**Crystals that contain platinum: computed volume per atom and net spin moment per atom**

We calculated volume per atom and net spin moment per atom for 17 crystals that contain platinum with optB88-vdW in VASP 6.6.1, and the results are collected in the table below.

```
crystal    structure  volume per atom (Å³)  net moment per atom (μB)
MnPt          P4/mmm                15.037                       2.2
FeNiPt2         Pmmm                13.706                       1.0
LaNi4Pt         Cmmm                15.165                       0.2
Fe2NiPt         P2/m                12.716                       1.6
CoNiPt2         Pmmm                13.462                       0.8
NiCu2Pt          R3m                12.878                       0.1
NiPdPt2         Pmmm                14.522                       0.4
MnNi6Pt       P4/mmm                11.726                       0.8
CoCu2Pt          R3m                12.921                       0.5
Fe2CoPt        P-6m2                12.857                       1.8
Mn3AlPt4       Im-3m                15.032                       1.6
Al2CoPt      Heusler                13.282                       0.3
LaNi2Pt3        Cmmm                17.274                       0.1
Ti2Co3Pt3       R-3m                13.682                       0.3
FeNi6Pt       P4/mmm                11.614                       0.8
Ni6PdPt       P4/mmm                12.115                       0.6
MnFe2Pt        P-6m2                13.545                       2.3
```

We could not find any clear link between volume per atom and net spin moment per atom in these results. The volume per atom hardly differs between CoCu2Pt (12.921 Å³) and Fe2CoPt (12.857 Å³), while the net spin moment per atom clearly does (0.5 μB and 1.8 μB).